# A table of calculated maximum atomic spin moment and maximum gap near the Fermi level for point defects in crystals that contain nitrogen

For 11 point defects in crystals that contain nitrogen, the maximum atomic spin moment and maximum gap near the Fermi level were computed at the r2SCAN level with the unnamed plane-wave code. The values are given in the table. The calculations were carried out on structures relaxed with PBE.

```json
[
  {"crystal": "GaAlN2", "crystal structure": "P3m1", "defect": "12.5% Mn, +2% biaxial strain in the (0001) plane", "max. spin moment of an atom (μB)": 3.192, "max. gap near the Fermi level (eV)": 1.10},
  {"crystal": "AlGa5N6", "crystal structure": "Cm", "defect": "Ga vacancy (site 4 of 5), cell of 23 atoms", "max. spin moment of an atom (μB)": 0.548, "max. gap near the Fermi level (eV)": 0.73},
  {"crystal": "Al3Ga2InN6", "crystal structure": "P1", "defect": "Ga vacancy (site 2 of 2), cell of 35 atoms", "max. spin moment of an atom (μB)": 0.518, "max. gap near the Fermi level (eV)": 1.46},
  {"crystal": "Si3N4", "crystal structure": "P31c", "defect": "C-doped, cell of 28 atoms", "max. spin moment of an atom (μB)": 0.407, "max. gap near the Fermi level (eV)": 3.28},
  {"crystal": "Al2InN3", "crystal structure": "Cmc2_1", "defect": "C-doped, cell of 36 atoms", "max. spin moment of an atom (μB)": 0.360, "max. gap near the Fermi level (eV)": 1.47},
  {"crystal": "Al2Ga3In3N8", "crystal structure": "Cm", "defect": "Hg-doped, cell of 32 atoms", "max. spin moment of an atom (μB)": 0.237, "max. gap near the Fermi level (eV)": 0.53},
  {"crystal": "Al2GaN3", "crystal structure": "Cm", "defect": "Hg-doped, cell of 36 atoms", "max. spin moment of an atom (μB)": 0.181, "max. gap near the Fermi level (eV)": 2.52},
  {"crystal": "Y2Sc3InN6", "crystal structure": "Pm", "defect": "Y vacancy (site 1 of 2), cell of 35 atoms", "max. spin moment of an atom (μB)": 0.146, "max. gap near the Fermi level (eV)": 2.12},
  {"crystal": "Sc3AlGa2N6", "crystal structure": "Cm", "defect": "S-doped, cell of 36 atoms", "max. spin moment of an atom (μB)": 0.098, "max. gap near the Fermi level (eV)": 2.00},
  {"crystal": "Si5GeN8", "crystal structure": "I-4", "defect": "B-doped, cell of 56 atoms", "max. spin moment of an atom (μB)": 0.068, "max. gap near the Fermi level (eV)": 4.06},
  {"crystal": "Ca2Mg4AsN3", "crystal structure": "Cm", "defect": "As vacancy, cell of 49 atoms", "max. spin moment of an atom (μB)": 0.031, "max. gap near the Fermi level (eV)": 0.51}
]
```

Among these crystals, the maximum gap near the Fermi level was largest for B-doped Si5GeN8, with 4.06 eV, and smallest for the As vacancy in Ca2Mg4AsN3, with 0.51 eV. The values gave no indication of a clear link between the maximum gap near the Fermi level and the maximum atomic spin moment. Grouping the crystals showed a mean maximum gap near the Fermi level of 1.40 eV for the 7 that contain aluminium, against 2.49 eV for all others.